Calculated elastic constant C13, effective electron mass, elastic constant C12 and transverse speed of sound of 8 crystals of space group P4/mmm are given below. Method: PBEsol. Program: VASP.

```
crystal,C13 (GPa),electron mass (mₑ),C12 (GPa),transverse speed of sound (km/s)
Rb2PdBr4,7.3,0.84,3.91,1.294
CaLi4Se2I2,18.1,0.62,19.36,1.824
SrMgSe2,20.2,0.12,41.58,2.716
LaSc2S4Br,36.6,0.72,59.81,2.179
KLaZr2O6,100.2,0.56,69.27,3.986
ScInN2,127.0,0.11,83.49,4.302
SrHf2SnO6,85.3,0.62,87.25,3.440
ScPb2SbO6,92.4,0.29,113.83,3.177
```

Crystals with a higher transverse speed of sound mostly have a smaller effective electron mass. Compare KLaZr2O6 and SrMgSe2: transverse speed of sound 3.986 km/s against 2.716 km/s, effective electron mass 0.56 mₑ against 0.12 mₑ. Here the higher transverse speed of sound comes with an effective electron mass that is larger. Rb2PdBr4 has the largest effective electron mass in the table (0.84 mₑ), ScInN2 the smallest (0.11 mₑ).